## Calculated maximum atomic spin moment, density of states near the Fermi level and degree of spin polarisation near the Fermi level for crystals of space group I4/mmm that contain oxygen

What follows is a table of maximum atomic spin moment, density of states near the Fermi level and degree of spin polarisation near the Fermi level for 11 crystals of space group I4/mmm that contain oxygen, computed with PBE in VASP. The crystal structures themselves had been relaxed beforehand with a different method, PBEsol. I should add that the mean atomic mass was not calculated in the runs. You get it from the formula alone.

| crystal | max. spin moment of an atom (μB) | DOS within 0.2 eV of the Fermi level (states/eV per atom) | mean atomic mass (u) | degree of spin polarisation (%) |
|---|---|---|---|---|
| Sr2IrS2O2 | 0.520 | 0.57 | 66.23 | 33.1 |
| La2CoO4 | 1.910 | 0.34 | 57.25 | 74.7 |
| La2NiO4 | 0.624 | 0.41 | 57.22 | 64.4 |
| Ba2Co2S2OF2 | 2.260 | 0.46 | 56.74 | 37.3 |
| Ba2Ni2S2OF2 | 0.677 | 0.53 | 56.68 | 40.7 |
| Ba2Fe2S2OF2 | 3.307 | 0.39 | 56.05 | 32.1 |
| Sr2RhS2O2 | 0.607 | 0.71 | 53.47 | 51.5 |
| Sr2RuS2O2 | 1.249 | 0.47 | 53.20 | 43.5 |
| Sr2VO4 | 0.748 | 0.32 | 41.45 | 82.5 |
| MgFe2O3 | 3.583 | 0.35 | 30.67 | 89.5 |
| Na2CuO2 | 0.366 | 0.50 | 28.30 | 97.1 |

Of the crystals in the table, MgFe2O3 has the largest maximum atomic spin moment (3.583 μB) and Na2CuO2 the smallest maximum atomic spin moment (0.366 μB). As a rough guide, the crystals whose density of states near the Fermi level is higher are mostly the ones whose maximum atomic spin moment is smaller. Compare Ba2Co2S2OF2 with Sr2VO4: the density of states near the Fermi level is 0.46 states/eV per atom for Ba2Co2S2OF2 and 0.32 states/eV per atom for Sr2VO4, so Ba2Co2S2OF2 has the higher density of states near the Fermi level. Even so, its maximum atomic spin moment of 2.260 μB is larger than the 0.748 μB of Sr2VO4. Averaged over the 4 crystals that contain strontium, the maximum atomic spin moment is 0.781 μB. For the remaining crystals the mean is 1.818 μB. These calculations say nothing about whether every one of these crystals can be synthesised, and some exist only on paper.